Each of the 15 crystals of space group Pmmm in the table was calculated with WC in FLEUR, and the rows give the resulting density of states near the Fermi level and degree of spin polarisation near the Fermi level. All calculations start from structures that were relaxed earlier with PBE.

```json
[
  {"crystal": "CoCuAgPt", "DOS within 0.2 eV of the Fermi level (states/eV per atom)": 1.30, "degree of spin polarisation (%)": 75},
  {"crystal": "Co2PdPt", "DOS within 0.2 eV of the Fermi level (states/eV per atom)": 1.23, "degree of spin polarisation (%)": 70},
  {"crystal": "Ni2PdPt", "DOS within 0.2 eV of the Fermi level (states/eV per atom)": 1.54, "degree of spin polarisation (%)": 64},
  {"crystal": "MnFe2Co", "DOS within 0.2 eV of the Fermi level (states/eV per atom)": 0.94, "degree of spin polarisation (%)": 56},
  {"crystal": "MnFePdPt", "DOS within 0.2 eV of the Fermi level (states/eV per atom)": 1.06, "degree of spin polarisation (%)": 56},
  {"crystal": "Fe3Ni4Hg", "DOS within 0.2 eV of the Fermi level (states/eV per atom)": 0.81, "degree of spin polarisation (%)": 55},
  {"crystal": "MnFeCoPt", "DOS within 0.2 eV of the Fermi level (states/eV per atom)": 0.83, "degree of spin polarisation (%)": 51},
  {"crystal": "Fe2PdPt", "DOS within 0.2 eV of the Fermi level (states/eV per atom)": 0.68, "degree of spin polarisation (%)": 48},
  {"crystal": "NiPdPt2", "DOS within 0.2 eV of the Fermi level (states/eV per atom)": 1.62, "degree of spin polarisation (%)": 34},
  {"crystal": "MnCoNiPd", "DOS within 0.2 eV of the Fermi level (states/eV per atom)": 1.15, "degree of spin polarisation (%)": 30},
  {"crystal": "TiCoCu2", "DOS within 0.2 eV of the Fermi level (states/eV per atom)": 0.63, "degree of spin polarisation (%)": 20},
  {"crystal": "CoNiRu2", "DOS within 0.2 eV of the Fermi level (states/eV per atom)": 1.31, "degree of spin polarisation (%)": 5},
  {"crystal": "Ni2CuIr", "DOS within 0.2 eV of the Fermi level (states/eV per atom)": 1.46, "degree of spin polarisation (%)": 5},
  {"crystal": "MnZnNi2", "DOS within 0.2 eV of the Fermi level (states/eV per atom)": 0.45, "degree of spin polarisation (%)": 5},
  {"crystal": "MnNiPdPt", "DOS within 0.2 eV of the Fermi level (states/eV per atom)": 0.94, "degree of spin polarisation (%)": 2}
]
```

Between the degree of spin polarisation near the Fermi level and the density of states near the Fermi level, no consistent trend can be seen here. For the 8 crystals that contain nickel, the degree of spin polarisation near the Fermi level averages 25 %. The others average 54 %.